Crystals that contain oxygen compared by band gaps

For this exercise we calculated the band gaps of 9 crystals that contain oxygen with LDA, using PySCF, and collected the results in the table. Keep in mind that the geometries come from a PBEsol relaxation carried out beforehand. No calculation is behind the mean atomic mass. The formula of each crystal determines it.

```
crystal    structure  mean atomic mass (u)  band gap (eV)
Al2O3           R-3c                 20.39          5.998
Al2O3            R-3                 20.39          5.745
CaO        rock salt                 28.04          3.381
FeO        rock salt                 35.92          0.000
SnO2        P4_2/mnm                 50.24          0.622
BaO2          I4/mmm                 56.44          1.955
YbZrWO6         P4mm                 60.46          0.000
WO2         P4_2/mnm                 71.95          0.000
Ba2TaBiO6       Pmm2                 76.06          1.852
```

Crystals with a higher mean atomic mass mostly have a smaller band gap, although this is a tendency rather than a strict rule. Ba2TaBiO6 and FeO go against this. The mean atomic mass is higher for Ba2TaBiO6 (76.06 u) than for FeO (35.92 u), whereas the band gap of Ba2TaBiO6, 1.852 eV, is larger than that of FeO, 0.000 eV.